# Arsenic-doped crystals that contain silicon compared by distance to the site's neighbours and change in volume per atom

The values of distance to the site's neighbours and change in volume per atom in this table are calculated, not measured. They come from CHGNet 0.3.0 runs in the chgnet package for 9 arsenic-doped crystals that contain silicon.

```
crystal    crystal structure                      defect  mean distance to neighbours (Å)  change in volume (%)
Si4GeSnC2                 Pm  As-doped, cell of 32 atoms                            2.007                 -0.24
CaAl2Si2               P-3m1  As-doped, cell of 30 atoms                            2.614                 -0.22
Si13Ge                   R3m  As-doped, cell of 42 atoms                            2.405                  0.01
Si3Ge                   P3m1  As-doped, cell of 48 atoms                            2.417                  0.06
CaSi2                   R-3m  As-doped, cell of 24 atoms                            2.517                  0.29
Mn3Si                  Fm-3m  As-doped, cell of 32 atoms                            2.447                  0.47
SiGe7                   P3m1  As-doped, cell of 32 atoms                            2.546                  0.78
TaSi4C5                 P3m1  As-doped, cell of 40 atoms                            2.376                  3.86
SiC                 wurtzite  As-doped, cell of 36 atoms                            2.267                  4.14
```

Knowing the change in volume per atom of a crystal in this table says little about its distance to the site's neighbours. The 3 crystals that contain carbon have a mean change in volume per atom of 2.59 %. The others have a mean of 0.23 %. The change in volume per atom ranges from -0.24 % for As-doped Si4GeSnC2 to 4.14 % for As-doped SiC.